### Crystals that contain zinc: bulk modulus and refractive index

Below you'll find 16 crystals that contain zinc with their bulk modulus and refractive index. These are calculated values. The method was PBEsol, run in VASP 6.6.1.

\begin{tabular}{lrr}
\hline
crystal & bulk modulus (GPa) & long-wavelength refractive index \\
\hline
ZnSO4 (I-4) & 19.08 & 1.6 \\
Mg3ZnSi2O8 (P-3m1) & 128.33 & 1.8 \\
Mg3ZnSiGeO8 (P3m1) & 123.45 & 1.8 \\
ZnTlF3 (cubic perovskite) & 85.28 & 1.9 \\
CsRbZn2Br6 (P-6m2) & 16.07 & 1.9 \\
MgZnO2 (Pmc2\_1) & 132.79 & 1.9 \\
MgZn3Ge2O8 (R-3m) & 182.55 & 2.1 \\
ZnGa4CdO8 (F-43m) & 178.10 & 2.1 \\
CaZnO2 (C2/m) & 125.56 & 2.1 \\
ZnCdC2N4 (R-3m) & 108.36 & 2.2 \\
MgZnW2O8 (P2) & 152.18 & 2.2 \\
ZnCN2 (R-3m) & 123.16 & 2.2 \\
ZnGeO2 (Pm) & 30.70 & 2.3 \\
Zn3BeS4 (P-43m) & 83.24 & 2.4 \\
Mg3Zn2CdSe6 (P31m) & 53.42 & 2.5 \\
Zn2SeS (P3m1) & 71.17 & 2.6 \\
\hline
\end{tabular}

The bulk modulus ranges from 16.07 GPa for CsRbZn2Br6 to 182.55 GPa for MgZn3Ge2O8. There is no clear link between refractive index and bulk modulus among these crystals. The mean bulk modulus is 57.83 GPa for the 3 crystals that contain sulfur. It is 110.77 GPa for all others.